Calculated density, lattice parameter b and lattice parameter a of crystals of space group Ama2 that contain sulfur

Calculations with PBEsol in VASP gave the density, lattice parameter b and lattice parameter a of 9 crystals of space group Ama2 that contain sulfur, which are collected in the table below. The mean atomic mass given in the table was not a result of the calculations but followed from the chemical formula.

| crystal | density (g/cm³) | mean atomic mass (u) | b (Å) | a (Å) |
|---|---|---|---|---|
| Sr2SnS4 | 3.82 | 60 | 10.247 | 9.95 |
| InAgS2 | 4.97 | 72 | 8.169 | 8.19 |
| MgAg2SnS4 | 4.35 | 61 | 8.092 | 8.17 |
| Mg2AlAgS4 | 2.99 | 39 | 7.832 | 7.90 |
| GaCuHg2S4 | 6.39 | 83 | 7.984 | 7.87 |
| Cu2HgGeS4 | 5.53 | 66 | 7.554 | 7.87 |
| CuInS2 | 4.85 | 61 | 7.765 | 7.76 |
| ZnCu2PbS4 | 5.49 | 66 | 7.889 | 7.61 |
| LiGa2CuS4 | 3.74 | 42 | 7.561 | 7.50 |

The table showed a tendency for the lattice parameter a to be larger in crystals where the lattice parameter b was larger. One exception was ZnCu2PbS4, whose lattice parameter b of 7.889 Å was larger than the 7.554 Å of Cu2HgGeS4, while its lattice parameter a, 7.61 Å, was smaller than that of Cu2HgGeS4, 7.87 Å. A mean lattice parameter a of 7.72 Å was found for the 5 crystals that contain copper, against 8.55 Å for the rest.

These calculations did not show whether all of the crystals could actually be made, and some of them existed only on paper.